Listed below are the calculated formation energy, longitudinal speed of sound and shear modulus of 9 crystals that contain gallium. All values come from SevenNet-0 calculations carried out in SevenNet.

\begin{tabular}{lrrrr}
\hline
crystal & structure & formation energy (eV/atom) & longitudinal speed of sound (km/s) & shear modulus (GPa) \\
\hline
LuGaIn2 & P4/mmm & -0.38 & 2.8 & 11 \\
ScGaO3 & C2/m & -2.75 & 7.0 & 59 \\
AlGa2As3 & C222\_1 & -0.40 & 4.7 & 29 \\
Zn3Ga2GeO8 & Cm & -1.61 & 6.2 & 48 \\
YGaO3 & R3c & -2.70 & 6.0 & 62 \\
GaInSb2 & F-43m & -0.12 & 3.2 & 13 \\
Al2GaInSiO8 & Cm & -2.36 & 7.3 & 69 \\
AlGa2InO6 & Cm & -2.07 & 6.4 & 57 \\
GaIn3Sb4 & P-43m & -0.12 & 3.2 & 12 \\
\hline
\end{tabular}

- For the 5 crystals that contain oxygen, the formation energy averages -2.30 eV/atom. The other crystals average -0.26 eV/atom.
- As a general tendency, the formation energy is lower where the shear modulus is higher.
- One exception concerns Al2GaInSiO8 and ScGaO3. The shear modulus is higher for Al2GaInSiO8 (69 GPa) than for ScGaO3 (59 GPa), while the formation energy of Al2GaInSiO8, at -2.36 eV/atom, is higher than that of ScGaO3, at -2.75 eV/atom.

Calculations of this sort leave open whether all these crystals can be made. Some of them have so far existed only on paper.